Calculated density and mean nearest-neighbour distance are given for 14 crystals of space group Fm-3m that contain oxygen. The calculations were done with PET-OMAD-S in UPET 0.3.1. The mean atomic mass is not a result of the calculations. It follows from the formula.

| crystal | mean atomic mass (u) | density (g/cm³) | mean nearest-neighbour distance (Å) |
|---|---|---|---|
| Sr6SnPbO2 | 88.4 | 5.522 | 2.7628 |
| Ba2ZrPbO6 | 66.9 | 7.336 | 2.2631 |
| Ba2ZrSnO6 | 58.1 | 6.739 | 2.2448 |
| Ba2YNbO6 | 55.2 | 6.154 | 2.2111 |
| WPb3O6 | 90.1 | 9.564 | 2.1832 |
| Ba2CaMoO6 | 50.7 | 5.783 | 2.1604 |
| MgPb2TeO6 | 66.2 | 8.461 | 2.1530 |
| CaMoPb2O6 | 64.6 | 7.646 | 2.1422 |
| Sr2CaMoO6 | 40.7 | 4.879 | 2.1364 |
| Ba2ZrGeO6 | 53.5 | 6.779 | 2.1355 |
| HfTiSn2O6 | 56.0 | 7.296 | 2.1305 |
| Ca2ZnWO6 | 42.5 | 5.898 | 2.0868 |
| Sr2AlSbO6 | 42.0 | 5.940 | 2.0834 |
| K2TaAsO6 | 43.0 | 6.196 | 2.0593 |

In most cases, a larger mean nearest-neighbour distance goes with a higher mean atomic mass. Exceptions may occur. Ba2YNbO6 is an exception. Its mean nearest-neighbour distance is larger than that of MgPb2TeO6 (2.2111 Å against 2.1530 Å). Yet its mean atomic mass, 55.2 u, is lower than that of MgPb2TeO6, 66.2 u. A steady rise in mean nearest-neighbour distance is seen down the group: Ba2ZrGeO6 2.1355 Å, Ba2ZrSnO6 2.2448 Å, Ba2ZrPbO6 2.2631 Å. Only one element is changed. Of all entries, the mean nearest-neighbour distance of Sr6SnPbO2 is largest (2.7628 Å). That of K2TaAsO6 is smallest (2.0593 Å).